## Mean nearest-neighbour distance and band gap of crystals of space group P-3m1

Listed below are 9 crystals of space group P-3m1 with their mean nearest-neighbour distance and band gap, each worked out in VASP with PBE+D3(BJ).

| crystal | mean nearest-neighbour distance (Å) | band gap (eV) |
|---|---|---|
| HfTeSe | 2.7326 | 0.00 |
| Mn2Sb2Te5 | 2.9030 | 0.00 |
| Al2HgSiO6 | 1.8467 | 0.23 |
| Mg3H4Se5 | 1.8897 | 2.46 |
| Zr3Te2Se4 | 2.7532 | 0.00 |
| Mg2H2O3 | 1.4475 | 4.08 |
| InAgI4 | 3.0132 | 0.00 |
| WTeSe | 2.6045 | 0.54 |
| Pt3SnS8 | 2.4121 | 0.35 |

As a rule of thumb, the mean nearest-neighbour distance tends to be smaller where the band gap is larger. There are exceptions. Not all crystals follow this pattern. The band gap is larger for WTeSe (0.54 eV) than for Al2HgSiO6 (0.23 eV), whereas the mean nearest-neighbour distance of WTeSe (2.6045 Å) is larger than that of Al2HgSiO6 (1.8467 Å). The 4 crystals that contain tellurium have a mean band gap of 0.14 eV. The others average 1.42 eV.